## Data set: crystals of space group Amm2 and their minimum direct gap, volume per atom and effective electron mass

The table lists 7 crystals of space group Amm2 together with their minimum direct gap, volume per atom and effective electron mass. All values were calculated with r2SCAN in VASP 6.6.1.

| crystal | minimum direct gap (eV) | volume per atom (Å³) | electron mass (mₑ) |
|---|---|---|---|
| ZnCdSi4O10 | 3.98 | 10.047 | 0.441 |
| Hf3SnO8 | 3.76 | 11.098 | 0.551 |
| Y2AlIn3N6 | 1.16 | 12.819 | 0.147 |
| Zr3HfS8 | 1.26 | 20.675 | 0.237 |
| HfCd2Cu4SnS8 | 0.73 | 21.135 | 0.194 |
| Ag5PS4Cl2 | 2.14 | 21.473 | 0.256 |
| Zr3HfSe8 | 0.80 | 24.016 | 0.610 |

A tendency appears when we sort by the minimum direct gap. As the minimum direct gap becomes larger, the volume per atom mostly becomes smaller. An example against the trend is Ag5PS4Cl2 compared with Y2AlIn3N6. With 2.14 eV against 1.16 eV, Ag5PS4Cl2 has the larger minimum direct gap. Its volume per atom, however, is larger: 21.473 Å³ against 12.819 Å³.